# How films with (100) faces compare in electron affinity and minimum direct gap

The electron affinity and minimum direct gap shown for these 10 films with (100) faces are calculated values, obtained with r2SCAN in the unnamed plane-wave code. The atomic positions and cell shapes were taken from PBE relaxations done beforehand.

```
crystal          crystal structure             film  electron affinity (eV)  minimum direct gap (eV)
GaIn2As2N(100)                Imm2            3.9 Å                    3.75                      1.9
BiSbSe3(100)                  Pnma            5.8 Å                    4.43                      1.5
Ge4Sn(100)                    C2/m  6.1 Å, H-capped                    3.61                      1.3
Pb6Te2SeS3(100)               C2/m           13.2 Å                    3.65                      1.2
Sr4As2O(100)                I4/mmm            4.9 Å                    1.80                      0.9
Si2GeC(100)                 Pmn2_1            6.7 Å                    4.44                      0.9
In5AsN4(100)                  Imm2            5.5 Å                    4.51                      0.7
Au4N3F3(100)                    C2            9.0 Å                    5.82                      0.5
ZnSnN2(100)                 Pca2_1            8.9 Å                    4.92                      0.4
AlIn2As2N(100)                Imm2            5.8 Å                    4.59                      0.3
```

Where the minimum direct gap is larger, the electron affinity is usually smaller. BiSbSe3(100) and Sr4As2O(100) do not fit the pattern. The minimum direct gap of BiSbSe3(100), 1.5 eV, is larger than that of Sr4As2O(100), 0.9 eV, but its electron affinity is larger: 4.43 eV versus 1.80 eV. Of all the crystals listed, GaIn2As2N(100) has the largest minimum direct gap (1.9 eV) and AlIn2As2N(100) the smallest minimum direct gap (0.3 eV).